This page collects calculated elastic constant C12 and longitudinal speed of sound for 11 crystals that contain germanium. The calculations were carried out in UPET at the PET-OMAD-S level.

| crystal | C12 (GPa) | longitudinal speed of sound (km/s) |
|---|---|---|
| Si4GePbN8 (R3m) | 168 | 8.5 |
| ZrSi4GeN8 (R3m) | 124 | 10.0 |
| Si7GeC8 (P3m1) | 109 | 11.0 |
| TaWGe (P3m1) | 102 | 4.1 |
| Si3GeC2 (I-4m2) | 96 | 8.2 |
| CaMgGe2O6 (R-3) | 84 | 6.9 |
| Si14GePb (P-42m) | 60 | 6.4 |
| Li2CuGe (F-43m) | 53 | 4.9 |
| CaGe2 (CdI2 type) | 39 | 4.4 |
| SrGaGeH (P3m1) | 36 | 4.2 |
| SrLi2GeS4 (I-42m) | 28 | 4.8 |

The elastic constant C12 of Si4GePbN8, 168 GPa, is the highest value in the table. At the other end, 28 GPa is obtained for SrLi2GeS4. In general, the longitudinal speed of sound is higher where the elastic constant C12 is higher. An exception is found for TaWGe and Li2CuGe: the elastic constant C12 of TaWGe is higher (102 GPa against 53 GPa), yet its longitudinal speed of sound is lower (4.1 km/s against 4.9 km/s). The mean elastic constant C12 is 111 GPa for the 5 crystals that contain silicon and 57 GPa for all others.